The table below lists the calculated Young's modulus and formation energy of 14 crystals that contain titanium. All values were obtained with r2SCAN in the unnamed plane-wave code.

| crystal | structure | Young's modulus (GPa) | formation energy (eV/atom) |
|---|---|---|---|
| Ti2TaNbC4 | P4/mmm | 534.42 | -0.9316 |
| Sc3TiN4 | Pm-3m | 438.28 | -2.1180 |
| TiIr2W | P4/mmm | 325.09 | -0.5696 |
| TiAlC2 | P4/mmm | 304.44 | -0.2060 |
| Ti2Al2RhIrRu2 | I4mm | 302.39 | -1.0014 |
| CaTiO3 | cubic perovskite | 291.20 | -3.3847 |
| ZrTi3Ni4Ge4 | P-43m | 230.26 | -0.7639 |
| TiSiC2 | P3m1 | 225.86 | -0.2894 |
| Ca2Ti2O5 | P4/mmm | 199.04 | -3.1469 |
| Ti2Al5Mo | P4/mmm | 183.91 | -0.3683 |
| ZrTiGe | Cmcm | 175.18 | -0.6858 |
| ZrTiPb2O6 | R3m | 89.35 | -2.6195 |
| Ti2N2O | Cmc2_1 | 83.98 | -2.0408 |
| Sr2TiTaNi2As4 | C222 | 76.08 | -0.8767 |

The formation energy ranges from -3.3847 eV/atom for CaTiO3 to -0.2060 eV/atom for TiAlC2. For these crystals, knowing the formation energy says little about the Young's modulus. Averaged over the 4 crystals that contain oxygen, the formation energy is -2.7980 eV/atom. For the remaining crystals the average is -0.7811 eV/atom.